Listed here are 19 point defects in crystals that contain molybdenum together with their outward shift of the neighbours and maximum shift of a host atom, which were obtained from rev-vdW-DF2 calculations in VASP.

```json
[
  {"crystal": "MoTe2", "crystal structure": "P6_3/mmc", "defect": "Te-on-Mo antisite, cell of 24 atoms", "mean outward shift of neighbours (Å)": 0.3, "max. shift of a host atom (Å)": 0.618},
  {"crystal": "Nb2WMoSe8", "crystal structure": "Pmm2", "defect": "Nb vacancy (site 1 of 2), cell of 23 atoms", "mean outward shift of neighbours (Å)": 0.0, "max. shift of a host atom (Å)": 0.491},
  {"crystal": "Mo4Te7Se", "crystal structure": "P3m1", "defect": "Te vacancy (site 1 of 7), cell of 35 atoms", "mean outward shift of neighbours (Å)": 0.2, "max. shift of a host atom (Å)": 0.295},
  {"crystal": "WMoTe4", "crystal structure": "P-3m1", "defect": "Te vacancy (site 3 of 4), cell of 35 atoms", "mean outward shift of neighbours (Å)": -0.2, "max. shift of a host atom (Å)": 0.271},
  {"crystal": "Mo4Se7S", "crystal structure": "P3m1", "defect": "Se-on-Mo antisite (site 1 of 4), cell of 36 atoms", "mean outward shift of neighbours (Å)": 0.2, "max. shift of a host atom (Å)": 0.208},
  {"crystal": "NbMoTeSe3", "crystal structure": "P3m1", "defect": "Mo-on-Se antisite (site 2 of 3), +0.8% biaxial strain in the (0001) plane, cell of 24 atoms", "mean outward shift of neighbours (Å)": -0.2, "max. shift of a host atom (Å)": 0.179},
  {"crystal": "MoTeS", "crystal structure": "P3m1", "defect": "Mo-on-Te antisite (site 2 of 4), cell of 36 atoms", "mean outward shift of neighbours (Å)": -0.1, "max. shift of a host atom (Å)": 0.156},
  {"crystal": "Mo4Te6SeS", "crystal structure": "Pm", "defect": "Te vacancy (site 4 of 6), cell of 23 atoms", "mean outward shift of neighbours (Å)": -0.1, "max. shift of a host atom (Å)": 0.131},
  {"crystal": "WMoTe2Se2", "crystal structure": "P3m1", "defect": "Se vacancy (next to 3 W), +2.25% biaxial strain in the (0001) plane, cell of 23 atoms", "mean outward shift of neighbours (Å)": -0.1, "max. shift of a host atom (Å)": 0.129},
  {"crystal": "W2Mo2Te7Se", "crystal structure": "P3m1", "defect": "Mo vacancy (site 2 of 2), cell of 35 atoms", "mean outward shift of neighbours (Å)": -0.1, "max. shift of a host atom (Å)": 0.104},
  {"crystal": "W3MoSe5S3", "crystal structure": "P3m1", "defect": "Se vacancy (site 5 of 5), cell of 35 atoms", "mean outward shift of neighbours (Å)": -0.1, "max. shift of a host atom (Å)": 0.096},
  {"crystal": "Mo2TeSe2S", "crystal structure": "P3m1", "defect": "Mo-on-Se antisite (site 2 of 2), cell of 24 atoms", "mean outward shift of neighbours (Å)": -0.1, "max. shift of a host atom (Å)": 0.087},
  {"crystal": "MoS2", "crystal structure": "P6_3/mmc", "defect": "Mo-on-S antisite, cell of 24 atoms", "mean outward shift of neighbours (Å)": -0.1, "max. shift of a host atom (Å)": 0.085},
  {"crystal": "WMo3Te6Se2", "crystal structure": "Pmm2", "defect": "Se vacancy, cell of 23 atoms", "mean outward shift of neighbours (Å)": 0.0, "max. shift of a host atom (Å)": 0.082},
  {"crystal": "WMoSe2S2", "crystal structure": "P-6m2", "defect": "Mo-on-S antisite, cell of 24 atoms", "mean outward shift of neighbours (Å)": -0.1, "max. shift of a host atom (Å)": 0.078},
  {"crystal": "W3MoS8", "crystal structure": "Pmm2", "defect": "Mo-on-S antisite (site 3 of 4), cell of 24 atoms", "mean outward shift of neighbours (Å)": 0.0, "max. shift of a host atom (Å)": 0.068},
  {"crystal": "MoTeSe", "crystal structure": "P-6m2", "defect": "Se vacancy, cell of 23 atoms", "mean outward shift of neighbours (Å)": 0.0, "max. shift of a host atom (Å)": 0.041},
  {"crystal": "W3MoTe4Se4", "crystal structure": "P3m1", "defect": "Te vacancy (site 4 of 4), cell of 35 atoms", "mean outward shift of neighbours (Å)": 0.0, "max. shift of a host atom (Å)": 0.029},
  {"crystal": "WMo3Te8", "crystal structure": "Imm2", "defect": "W-on-Mo antisite (site 1 of 2), cell of 24 atoms", "mean outward shift of neighbours (Å)": 0.0, "max. shift of a host atom (Å)": 0.004}
]
```

Within this set, the outward shift of the neighbours does not follow the maximum shift of a host atom in any obvious way. Of all entries, the W-on-Mo antisite in WMo3Te8 has the smallest maximum shift of a host atom at 0.004 Å, whereas the Te-on-Mo antisite in MoTe2 reaches 0.618 Å, the largest maximum shift of a host atom listed.